Mean nearest-neighbour distance and density across crystals of four elements

The table lists the mean nearest-neighbour distance and density of 8 crystals of four elements, which we calculate with CHGNet 0.3.0 in the chgnet package. The mean atomic mass follows from the formula alone and is not a result of the calculations.

```
crystal             mean nearest-neighbour distance (Å)  density (g/cm³)  mean atomic mass (u)
ZnHgSeS (P3m1)                                   2.4856            6.250                  94.3
Ba2LaCu3O7 (Pmmm)                                2.1255            6.428                  55.1
CdCu2SnS4 (I-4)                                  2.3699            4.656                  60.8
K2SeOF4 (Cmcm)                                   2.1246            3.030                  31.1
Ba2TaBiO6 (P4/mmm)                               2.2729            7.693                  76.1
MgCd2TeO6 (Fm-3m)                                2.0997            6.443                  47.3
CoCuRh4O8 (F-43m)                                2.0324            6.859                  47.3
Li2Ga4PtRh (R-3m)                                2.6186            8.494                  73.8
```

Of all crystals listed, Li2Ga4PtRh shows the largest mean nearest-neighbour distance, at 2.6186 Å, while CoCuRh4O8 shows the smallest, at 2.0324 Å. The mean nearest-neighbour distance mostly increases along with the mean atomic mass: a higher mean atomic mass usually comes with a larger mean nearest-neighbour distance. The tendency does not hold for CoCuRh4O8 and K2SeOF4. With a mean atomic mass of 47.3 u, CoCuRh4O8 exceeds K2SeOF4 (31.1 u) in this respect, but its mean nearest-neighbour distance of 2.0324 Å is smaller than that of K2SeOF4, which is 2.1246 Å.